# Results for crystals of three elements: mean nearest-neighbour distance, density and Fermi velocity

Below are calculated values of the mean nearest-neighbour distance, density and Fermi velocity for 9 crystals of three elements. The method is rVV10, and the program is Quantum ESPRESSO 7.5. The mean atomic mass depends only on the formula, not on the calculations.

\begin{tabular}{lrrrr}
\hline
crystal & mean nearest-neighbour distance (Å) & mean atomic mass (u) & density (g/cm³) & mean Fermi velocity (×10⁵ m/s) \\
\hline
SrSiP2 (P3m1) & 2.3969 & 44 & 2.71 & 1.95 \\
NbVN2 (P3m1) & 1.9189 & 43 & 5.84 & 2.56 \\
NbAlN2 (P3m1) & 1.9662 & 37 & 4.96 & 2.87 \\
BSbN2 (P-6m2) & 1.9559 & 40 & 5.30 & 3.60 \\
SiPbAs2 (R3m) & 2.5038 & 96 & 5.37 & 3.80 \\
Hf2HC (R-3m) & 2.2999 & 92 & 12.30 & 4.18 \\
InBSb2 (P3m1) & 2.4714 & 92 & 5.69 & 4.68 \\
Ag2PdSn (Heusler) & 2.8966 & 110 & 9.78 & 8.83 \\
LiAg2Sn (Heusler) & 2.9023 & 85 & 7.53 & 11.38 \\
\hline
\end{tabular}

Of all crystals in the table, LiAg2Sn has the highest Fermi velocity, at 11.38 ×10⁵ m/s. The lowest Fermi velocity belongs to SrSiP2, at 1.95 ×10⁵ m/s. In most cases, a larger mean nearest-neighbour distance goes with a higher Fermi velocity.

SrSiP2 and BSbN2 go against this tendency. The mean nearest-neighbour distance of SrSiP2 is larger, 2.3969 Å against 1.9559 Å. Yet its Fermi velocity is lower, 1.95 ×10⁵ m/s against 3.60 ×10⁵ m/s. The 3 crystals that contain nitrogen have a mean Fermi velocity of 3.01 ×10⁵ m/s. For the others, the mean is 5.80 ×10⁵ m/s.